VASP 6.6.1 calculations at the LAK level supplied the band gaps of the 6 crystals of space group Pnma collected here. These calculations start from structures that had already been relaxed with rev-vdW-DF2. The mean atomic mass is not a calculated result. It follows directly from the chemical formula.

<table>
<tr><th>crystal</th><th>band gap (eV)</th><th>mean atomic mass (u)</th></tr>
<tr><td>GeSe</td><td>0.98</td><td>76</td></tr>
<tr><td>BeGeF4</td><td>5.66</td><td>26</td></tr>
<tr><td>SnS</td><td>1.16</td><td>75</td></tr>
<tr><td>GeS</td><td>1.43</td><td>52</td></tr>
<tr><td>SnSe</td><td>0.99</td><td>99</td></tr>
<tr><td>BePbF4</td><td>5.80</td><td>49</td></tr>
</table>

Sorting the table by band gap reveals a broad trend: crystals with a larger band gap mostly have a lower mean atomic mass. One pair that goes against it is SnSe and GeSe. Although SnSe has the larger band gap, 0.99 eV compared with 0.98 eV, its mean atomic mass of 99 u is higher than the 76 u of GeSe. The largest band gap in the table belongs to BePbF4, at 5.80 eV, and the smallest band gap to GeSe, at 0.98 eV.